## Calculated density and mean nearest-neighbour distance for crystals that contain nickel

For 6 crystals that contain nickel I calculated the density and mean nearest-neighbour distance with PBEsol, using GPAW. The results are in the table below. The mean atomic mass needs no calculation and follows directly from each formula.

```
crystal            density (g/cm³)  mean nearest-neighbour distance (Å)  mean atomic mass (u)
Co2NiRu2Si10 (Cm)             5.41                               2.3166                  44.0
Ni2HN (P-4m2)                 6.82                               1.7278                  33.1
Cd4Ni (Im-3m)                 7.98                               2.5798                 101.7
NiSi (P4/mmm)                 6.50                               2.4336                  43.4
Nb6ZnNi (Pm-3)                8.74                               2.5624                  85.2
NiAs2 (C2/c)                  6.76                               2.2858                  69.5
```

I see a general tendency for a higher mean atomic mass to go with a larger mean nearest-neighbour distance. One case against the trend: for NiAs2 the mean atomic mass is 69.5 u and the mean nearest-neighbour distance is 2.2858 Å, for NiSi the mean atomic mass is 43.4 u and the mean nearest-neighbour distance is 2.4336 Å. The higher mean atomic mass here comes with the smaller mean nearest-neighbour distance. Mean nearest-neighbour distance ranges from 1.7278 Å for Ni2HN up to 2.5798 Å for Cd4Ni.